The band gaps of crystals that contain chlorine

What follows is a table of 8 crystals that contain chlorine together with their band gaps. The values are not measured but calculated, using HSE06@PBE as implemented in GPAW 26.7.0. It should be said that the structures were not relaxed in these calculations but had been relaxed beforehand with r2SCAN. Unlike the other columns, the mean atomic mass requires no calculation of this kind, since it is fixed by the formula alone.

```
crystal             mean atomic mass (u)  band gap (eV)
KClF4 (I4/mcm)                     25.09            5.5
Li2BrCl (R-3m)                     32.31            6.3
RbKSr2Cl6 (Cmmm)                   51.25            6.1
K2PtCl4 (P4/mmm)                   59.30            3.2
CsKLaAgCl6 (F-43m)                 63.15            5.3
AgCl (Cmcm)                        71.66            1.8
Cs2AgBiCl6 (Fm-3m)                 79.54            2.9
Cs3BiCl6 (Fm-3m)                   82.04            4.9
```

Among these crystals the band gap is largest for Li2BrCl, at 6.3 eV, and smallest for AgCl, at 1.8 eV. The mean atomic mass broadly moves against the band gap, so that crystals whose band gap is larger tend to have a mean atomic mass that is lower.

A departure from this tendency is seen for Cs3BiCl6 and AgCl. Of the two, Cs3BiCl6 has the larger band gap, 4.9 eV compared with 1.8 eV, whereas its mean atomic mass, 82.04 u, is higher than the 71.66 u of AgCl. A mean band gap of 3.3 eV is found for the 3 crystals that contain silver, and of 5.2 eV for the rest.